## Table of films with (11-20) faces with computed band gap, electron affinity and ionisation energy

Here we have 13 films with (11-20) faces. Their band gap, electron affinity and ionisation energy were computed with HSE06@PBE, using GPAW. The crystal structures had been relaxed beforehand, using PBE.

```json
[
  {"crystal": "SrPbF4(11-20)", "crystal structure": "R-3m", "film": "8.4 Å", "band gap (eV)": 6.257, "electron affinity (eV)": 1.2, "ionisation energy (eV)": 7.48},
  {"crystal": "GaInAsP(11-20)", "crystal structure": "R3m", "film": "6.2 Å", "band gap (eV)": 1.112, "electron affinity (eV)": 4.4, "ionisation energy (eV)": 5.50},
  {"crystal": "BN(11-20)", "crystal structure": "wurtzite", "film": "3.8 Å", "band gap (eV)": 3.576, "electron affinity (eV)": 3.5, "ionisation energy (eV)": 7.09},
  {"crystal": "MgO(11-20)", "crystal structure": "P6_3/mmc", "film": "7.0 Å", "band gap (eV)": 4.532, "electron affinity (eV)": 2.1, "ionisation energy (eV)": 6.62},
  {"crystal": "Li2WGeO6(11-20)", "crystal structure": "R-3", "film": "7.6 Å", "band gap (eV)": 3.733, "electron affinity (eV)": 4.9, "ionisation energy (eV)": 8.64},
  {"crystal": "Ga3AsP2(11-20)", "crystal structure": "P3m1", "film": "3.9 Å", "band gap (eV)": 2.518, "electron affinity (eV)": 3.4, "ionisation energy (eV)": 5.90},
  {"crystal": "MgCd2SeS2(11-20)", "crystal structure": "P3m1", "film": "8.4 Å", "band gap (eV)": 2.837, "electron affinity (eV)": 3.9, "ionisation energy (eV)": 6.78},
  {"crystal": "InAlSb2(11-20)", "crystal structure": "R3m", "film": "9.1 Å", "band gap (eV)": 1.351, "electron affinity (eV)": 3.7, "ionisation energy (eV)": 5.00},
  {"crystal": "K2NaCl3(11-20)", "crystal structure": "P-3m1", "film": "8.6 Å", "band gap (eV)": 5.634, "electron affinity (eV)": 1.4, "ionisation energy (eV)": 7.02},
  {"crystal": "HfSiC2(11-20)", "crystal structure": "R3m", "film": "6.6 Å", "band gap (eV)": 1.573, "electron affinity (eV)": 2.6, "ionisation energy (eV)": 4.18},
  {"crystal": "CsMgCl3(11-20)", "crystal structure": "P6_3/mmc", "film": "11.2 Å", "band gap (eV)": 5.846, "electron affinity (eV)": 1.9, "ionisation energy (eV)": 7.78},
  {"crystal": "GeSnTeS(11-20)", "crystal structure": "R3m", "film": "6.3 Å", "band gap (eV)": 1.011, "electron affinity (eV)": 4.0, "ionisation energy (eV)": 5.04},
  {"crystal": "GaAs(11-20)", "crystal structure": "wurtzite", "film": "12.2 Å", "band gap (eV)": 1.552, "electron affinity (eV)": 3.8, "ionisation energy (eV)": 5.36}
]
```

The band gap and the ionisation energy move in the same direction for most of these crystals, with a larger band gap generally meaning a higher ionisation energy. The tendency does not hold for HfSiC2(11-20) and GaInAsP(11-20). The band gap is 1.573 eV for HfSiC2(11-20) and 1.112 eV for GaInAsP(11-20), while the ionisation energy is 4.18 eV and 5.50 eV respectively, so the ionisation energy of HfSiC2(11-20) is lower. Of all entries, SrPbF4(11-20) has the largest band gap, at 6.257 eV, and GeSnTeS(11-20) the smallest, at 1.011 eV.